# Effective hole mass and density of crystals that contain hydrogen

For this part of the report, 11 crystals that contain hydrogen were calculated with PBEsol in VASP, and their effective hole mass and density are given in the table.

| crystal | structure | hole mass (mₑ) | density (g/cm³) |
|---|---|---|---|
| Ba2RuH6 | Fm-3m | 4.73 | 5.1 |
| Sr8Sb4H2O | I4/mmm | 0.43 | 4.8 |
| Sr3ReH7 | P6_3/mmc | 2.21 | 4.6 |
| In2H2C | I-4m2 | 0.30 | 4.4 |
| NaNb2HO6 | R3 | 2.51 | 4.3 |
| ZnH2SO5 | P-1 | 1.95 | 3.4 |
| RbInH4 | I-4m2 | 0.84 | 3.1 |
| Rb4HCl3 | Imma | 2.48 | 2.8 |
| Rb4HCl3 | P4/mmm | 1.86 | 2.8 |
| Mg3AsH3 | Pm-3m | 0.65 | 2.1 |
| CaMg3H8 | Immm | 0.81 | 1.5 |

- No clear relation between effective hole mass and density could be seen in this table.
- The effective hole mass ranged from 0.30 mₑ for In2H2C to 4.73 mₑ for Ba2RuH6.
- NaNb2HO6 and Rb4HCl3 (Imma) had almost the same effective hole mass (2.51 mₑ and 2.48 mₑ), but their density differed clearly, at 4.3 g/cm³ and 2.8 g/cm³.